## On the lattice parameter a and formation energy of crystals of space group Pmn2_1

The table lists lattice parameter a and formation energy for 7 crystals of space group Pmn2_1, calculated with revPBE in SIESTA.

```
crystal    a (Å)  formation energy (eV/atom)
Li2AlAuN2  2.959                       -0.40
CoNiSiGe   3.222                       -0.32
NiPdSiGe   3.471                       -0.35
NiPtSiGe   3.602                       -0.43
TiNiSiGe   3.899                       -0.35
Li2AlCuN2  3.236                       -0.43
Li2AlAgN2  3.255                       -0.39
```

No clear link between the lattice parameter a and the formation energy appears here. Mean lattice parameter a: 3.548 Å for the 4 crystals that contain germanium, 3.150 Å for the others. These calculations say nothing about whether all of the crystals can be made. Some are known only on paper.